**Table of maximum atomic spin moment and band gap on the k-point mesh for crystals of space group Cmcm**

This table contains calculated values of the maximum atomic spin moment and band gap on the k-point mesh for 9 crystals of space group Cmcm. The calculations were made with r2SCAN in VASP. The calculations were based on structures previously relaxed with PBE+U. Gaps under 0.1 eV are given as zero. The mean atomic mass column follows directly from the formula, not from the calculations.

| crystal | max. spin moment of an atom (μB) | mean atomic mass (u) | gap on the k-point mesh (eV) |
|---|---|---|---|
| KLi2FeO3 | 3.9 | 22 | 2.49 |
| K3VF8 | 0.0 | 27 | 0.20 |
| YCo2NiO6 | 2.6 | 36 | 0.25 |
| Ga2InFe3O9 | 4.0 | 38 | 0.89 |
| Na2NiRe2O7 | 1.6 | 49 | 0.00 |
| La3MnNiO8 | 1.8 | 51 | 0.75 |
| La3CrPbO8 | 1.0 | 62 | 0.17 |
| CsMnTlO3 | 2.7 | 73 | 1.26 |
| Ba4VAuO6 | 1.6 | 74 | 0.10 |

The band gap on the k-point mesh mostly increases along with the maximum atomic spin moment. Na2NiRe2O7 does not follow this tendency. Compared with K3VF8, it has the larger maximum atomic spin moment (1.6 μB against 0.0 μB), but the smaller band gap on the k-point mesh (0.00 eV against 0.20 eV). Among the crystals listed, the band gap on the k-point mesh is largest for KLi2FeO3 at 2.49 eV and smallest for Na2NiRe2O7 at 0.00 eV.